# Computed band gaps across crystals that contain oxygen

I run HSE06 calculations in the unnamed code for 11 crystals that contain oxygen, and the table shows the resulting band gaps. The structures come from an earlier relaxation with r2SCAN, not with the method used here. I include the mean atomic mass for comparison, but it comes straight from the formula, not from the calculations.

| crystal | band gap (eV) | mean atomic mass (u) |
|---|---|---|
| Sr2TiRuO6 (P4/mmm) | 0.0 | 42.02 |
| LaMnSbO (P4/nmm) | 1.2 | 82.90 |
| Zr3TiO8 (I4/mmm) | 3.3 | 37.46 |
| Ca5ZnO6 (Amm2) | 3.5 | 30.15 |
| Ba2HfTiO6 (Fm-3m) | 4.0 | 59.70 |
| ZnGeO3 (R-3) | 4.4 | 37.20 |
| LaInO3 (R-3c) | 4.5 | 60.35 |
| Sr2CdWO6 (Imm2) | 4.5 | 56.75 |
| Y2O3 (R3m) | 4.6 | 45.16 |
| LaNbO4 (C2/m) | 4.7 | 49.30 |
| MgO (rock salt) | 6.5 | 20.15 |

In this table, the mean atomic mass does not follow the band gap in any clear way. Averaged over the crystals that contain titanium, 3 in all, the band gap is 2.4 eV. For the rest it is 4.2 eV.